## Comparison of crystals of space group R-3m that contain oxygen by formation energy, band gap and mean nearest-neighbour distance

We calculated the formation energy, band gap and mean nearest-neighbour distance for 14 crystals of space group R-3m that contain oxygen using PBEsol in VASP, and the results are gathered in the table.

```
crystal	formation energy (eV/atom)	band gap (eV)	mean nearest-neighbour distance (Å)
MgPtO2	-1.50	0.000	1.95
Sr3Mn2O8	-2.39	0.908	1.87
MgO	-2.76	4.035	2.11
LiWO2	-1.86	0.000	2.07
Ba2CuClO2	-2.19	2.290	2.29
Hf8BN3O4	-2.09	0.000	2.24
ScAuO2	-2.28	1.819	2.05
AlGaAg2O4	-1.69	1.044	1.99
Sc3Zn2GaO8	-2.70	2.914	2.02
Sn2NO	-0.19	0.000	2.46
InSbO2	-0.82	0.000	2.45
CaCr4O8	-2.17	0.000	1.97
Ti2Mn3NiO8	-2.00	0.000	1.93
Sr3Tc2O8	-2.14	0.000	1.96
```

The highest formation energy in the table belongs to Sn2NO, at −0.19 eV/atom. At the other end, MgO has the lowest formation energy, at −2.76 eV/atom. The formation energy mostly runs against the band gap. Crystals whose band gap is larger generally show a lower formation energy. AlGaAg2O4 runs against this trend. Its band gap is larger than that of CaCr4O8 (1.044 eV against 0.000 eV), yet its formation energy is higher (−1.69 eV/atom against −2.17 eV/atom).